For 8 crystals of space group P6_3/mmc that contain germanium, the shear modulus, Poisson's ratio and longitudinal speed of sound listed here come from calculations with PET-OMat-S, carried out in UPET. The mean atomic mass listed in the table is not a result of the calculations. It follows directly from the chemical formula.

\begin{tabular}{lrrrr}
\hline
crystal & mean atomic mass (u) & shear modulus (GPa) & Poisson's ratio & longitudinal speed of sound (km/s) \\
\hline
Fe3GeC2 & 44 & 37.56 & 0.40 & 5.51 \\
MnPtGe & 108 & 30.68 & 0.37 & 3.58 \\
YCdGe & 91 & 28.75 & 0.31 & 3.91 \\
GdCrGe3 & 85 & 44.56 & 0.30 & 4.54 \\
Nb4GeC3 & 60 & 136.32 & 0.26 & 7.36 \\
CrNiGe & 61 & 69.12 & 0.25 & 5.09 \\
YMgGe & 62 & 42.29 & 0.22 & 5.02 \\
Ge & 73 & 40.60 & 0.19 & 4.59 \\
\hline
\end{tabular}

At one end of the range stands Nb4GeC3, whose shear modulus of 136.32 GPa is the highest here. At the other end is YCdGe, with 28.75 GPa. There is a general trend linking the two properties. Crystals whose shear modulus is higher mostly have a longitudinal speed of sound that is higher too. GdCrGe3 and Fe3GeC2 go against the tendency: GdCrGe3 has the higher shear modulus of the two (44.56 GPa against 37.56 GPa), while its longitudinal speed of sound is lower (4.54 km/s against 5.51 km/s).